# The densities of states near the Fermi level of crystals that contain silicon

Listed are 11 crystals that contain silicon together with their densities of states near the Fermi level. The numbers come from calculations with r2SCAN, run in VASP 6.6.1. A note on structures. These were relaxed with PBE before the calculations here. Do not count the mean atomic mass among the results. You can work it out from the formula.

| crystal | DOS within 0.2 eV of the Fermi level (states/eV per atom) | mean atomic mass (u) |
|---|---|---|
| ZrHfSi2 (Cmmm) | 0.42 | 81.47 |
| Ru2SiGe (Pmn2_1) | 0.71 | 75.71 |
| HfCo2Si2 (I4/mmm) | 0.44 | 70.51 |
| Ta2MoSi6 (C222) | 0.29 | 69.60 |
| PdSiGe (P31m) | 0.37 | 69.05 |
| CoPdSiGe (Pmn2_1) | 0.34 | 66.52 |
| TaNiSi4 (R-3m) | 0.43 | 58.66 |
| HfTiSi4 (F222) | 0.33 | 56.45 |
| ZrNiSi2 (Pmn2_1) | 0.26 | 51.52 |
| SiGe (NiAs type) | 0.35 | 50.36 |
| Si2C (P3m1) | 0.17 | 22.73 |

Start with the extremes. Ru2SiGe has the highest density of states near the Fermi level in the table, at 0.71 states/eV per atom. Si2C has the lowest, at 0.17 states/eV per atom. Now compare density of states near the Fermi level and mean atomic mass. Crystals with a higher density of states near the Fermi level mostly have a higher mean atomic mass as well. This is a tendency, not a strict rule. Not every pair follows the trend. For TaNiSi4 the density of states near the Fermi level is 0.43 states/eV per atom and the mean atomic mass is 58.66 u. For Ta2MoSi6 they are 0.29 states/eV per atom and 69.60 u. So TaNiSi4 has the higher density of states near the Fermi level, but its mean atomic mass is lower.